Using VASP with PBEsol, density of states near the Fermi level, maximum shift of a host atom and outward shift of the neighbours were calculated for 9 point defects in crystals that contain silicon. The table gives the results.

| crystal | crystal structure | defect | DOS within 0.4 eV of the Fermi level (states/eV per atom) | max. shift of a host atom (Å) | mean outward shift of neighbours (Å) |
|---|---|---|---|---|---|
| BeFeNiSi | F-43m | Fe vacancy, cell of 31 atoms | 0.42 | 0.07 | -0.1 |
| Co3NiSi8 | Pm-3m | Co vacancy, cell of 23 atoms | 0.27 | 0.03 | 0.0 |
| MoSi2 | I4/mmm | Mo vacancy, cell of 26 atoms | 0.14 | 0.04 | 0.0 |
| CoNiSi4 | P4/mmm | Co-on-Si antisite, cell of 24 atoms | 0.37 | 0.05 | 0.0 |
| TiNbMoSi6 | P2 | Nb-on-Ti antisite, cell of 36 atoms | 0.34 | 0.03 | 0.0 |
| Co2NiSi6 | P-3m1 | Ni-on-Si antisite (next to 1 Co and 3 Ni), cell of 36 atoms | 0.36 | 0.07 | 0.1 |
| TaSiC2 | P6_3mc | Si-on-C antisite (next to 3 Si and 1 Ta), cell of 32 atoms | 0.32 | 0.55 | 0.3 |
| Si7C | Amm2 | Si-on-C antisite, cell of 32 atoms | 0.11 | 0.34 | 0.3 |
| Si2GeC | P-4m2 | Si-on-C antisite, cell of 32 atoms | 0.18 | 0.34 | 0.3 |

Sorting by maximum shift of a host atom puts the crystals roughly, but not strictly, in order of rising outward shift of the neighbours. Compare the Fe vacancy in BeFeNiSi with the Co vacancy in Co3NiSi8. The maximum shift of a host atom of the Fe vacancy in BeFeNiSi is 0.07 Å, that of the Co vacancy in Co3NiSi8 0.03 Å, and yet the outward shift of the neighbours of the Fe vacancy in BeFeNiSi (-0.1 Å) is smaller than that of the Co vacancy in Co3NiSi8 (0.0 Å). Splitting the table, the 3 crystals that contain carbon give a mean maximum shift of a host atom of 0.41 Å, and the remaining ones 0.05 Å.